## Calculated band gap, electron affinity and ionisation energy of films with (0001) faces

The table below gives the band gap, electron affinity and ionisation energy for 10 films with (0001) faces. All values were obtained from r2SCAN calculations carried out in the unnamed plane-wave code.

```
crystal       crystal structure             film  band gap (eV)  electron affinity (eV)  ionisation energy (eV)
Rb3As(0001)            P6_3/mmc           10.9 Å          0.267                   1.636                     1.9
MgCuO3(0001)                R-3            9.1 Å          0.496                   7.463                     8.0
Ge3N4(0001)              P6_3/m            7.7 Å          1.189                   4.974                     6.2
TiNiO3(0001)                R-3            9.2 Å          1.612                   3.843                     5.5
SnO2(0001)               P3_221            8.4 Å          2.370                   5.345                     7.7
C(0001)                P6_3/mmc  6.2 Å, H-capped          3.026                   0.530                     3.6
GeO2(0001)               P3_221            7.6 Å          3.499                   5.099                     8.6
MgTiO3(0001)                R-3           18.5 Å          4.026                   1.988                     6.0
Y2O3(0001)                P-3m1            5.8 Å          4.511                   2.114                     6.6
SiO2(0001)               P3_221           16.3 Å          4.552                   4.155                     8.7
```

- Of all entries, the electron affinity is largest for MgCuO3(0001), at 7.463 eV, and smallest for C(0001), at 0.530 eV.
- In general, the ionisation energy increases with the electron affinity, so that a larger electron affinity mostly goes along with a higher ionisation energy.
- This trend is not without exceptions. SnO2(0001) has a larger electron affinity than SiO2(0001) (5.345 eV against 4.155 eV), yet its ionisation energy is lower (7.7 eV against 8.7 eV).
- The 7 crystals that contain oxygen have a mean electron affinity of 4.287 eV, compared with 2.380 eV for the remaining crystals.